Calculations with HSE06 in VASP 6.6.1 have given us the band gaps of 11 crystals of space group Pm, which are set out in the table below. All calculations start from structures that had previously been relaxed with PBE+D3(BJ). The mean atomic mass in the table is not a result of the calculations but follows directly from the formula.

```
crystal        band gap (eV)  mean atomic mass (u)
CrWO6                  3.157                  41.5
Al8Te2Se5S             1.657                  56.1
Ga8Te2Se5S             1.369                  77.5
W3MoSe6S2              1.304                  98.8
W2Mo2Se5S3             1.260                  87.6
TaReS4                 1.117                  82.6
Mo4Te3Se5              1.075                  96.8
Mo4Te3Se2S3            1.050                  85.1
In8Te2Se5S             0.988                 100.0
AlGaIn2Te2Se2          0.944                  92.4
BiSbTe2Se              0.369                 133.0
```

Of all the entries, CrWO6 shows the largest band gap, namely 3.157 eV, and BiSbTe2Se the smallest, namely 0.369 eV. There is a general tendency for the band gap to be smaller where the mean atomic mass is higher, even if not every crystal follows it. This tendency does not hold everywhere. W3MoSe6S2 has a higher mean atomic mass than Mo4Te3Se2S3 (98.8 u against 85.1 u), yet its band gap of 1.304 eV is larger than the 1.050 eV of Mo4Te3Se2S3. Taking the mean band gap separately, we obtain 1.907 eV for the 3 crystals that contain tungsten and 1.071 eV for all others. The values Al8Te2Se5S 1.657 eV, Ga8Te2Se5S 1.369 eV, In8Te2Se5S 0.988 eV show the band gap falling with every step down the group of the one element that changes.